### Computed elastic constant C44 and shear modulus for crystals of space group P-3m1

Calculated elastic constant C44 and shear modulus for 11 crystals of space group P-3m1 follow. Method: PET-OMat-S, program: UPET.

```
crystal     C44 (GPa)  shear modulus (GPa)
NbMo5N6        265.95               206.90
TiAlWC         117.93               108.93
MnCo2RuSi2      96.21                94.95
CoNi2           83.12                98.07
LaIn2N3         52.92                55.35
Al2Co           47.53                51.42
TlIr2Sn2        45.81                30.58
NiIr2Si6        39.03                35.35
BaPb2S3         37.28                25.95
Ni2IrSi6        33.93                33.48
NaLi2LaBi2      27.58                25.65
```

As a rule, the shear modulus is higher in crystals whose elastic constant C44 is higher. An exception: MnCo2RuSi2 has a higher elastic constant C44 than CoNi2 (96.21 GPa, 83.12 GPa), while its shear modulus of 94.95 GPa is lower than the 98.07 GPa of CoNi2. Of all entries, NbMo5N6 shows the highest elastic constant C44 (265.95 GPa) and NaLi2LaBi2 the lowest (27.58 GPa).